The table below covers 8 crystals of space group Pm-3m that contain oxygen and gives the product of resistivity and mean free path and lattice parameter a of each. PBEsol calculations in the unnamed plane-wave code supply every value.

| crystal | resistivity × mean free path (×10⁻¹⁶ Ω m²) | a (Å) |
|---|---|---|
| Sc3CuO | 16.363 | 4.28 |
| Sc3InO | 14.508 | 4.39 |
| Y3AlO | 14.541 | 4.67 |
| Ca3ZnO | 16.663 | 4.76 |
| Y4O | 11.278 | 4.88 |
| La3ScO | 12.974 | 5.04 |
| Sr3GaO | 20.862 | 5.07 |
| La3YO | 13.684 | 5.09 |

In these data, the product of resistivity and mean free path does not follow the lattice parameter a in any clear way. For the 3 crystals that contain yttrium, the product of resistivity and mean free path averages 13.168 ×10⁻¹⁶ Ω m², compared with 16.274 ×10⁻¹⁶ Ω m² for the rest. The product of resistivity and mean free path ranges from 11.278 ×10⁻¹⁶ Ω m² for Y4O to 20.862 ×10⁻¹⁶ Ω m² for Sr3GaO.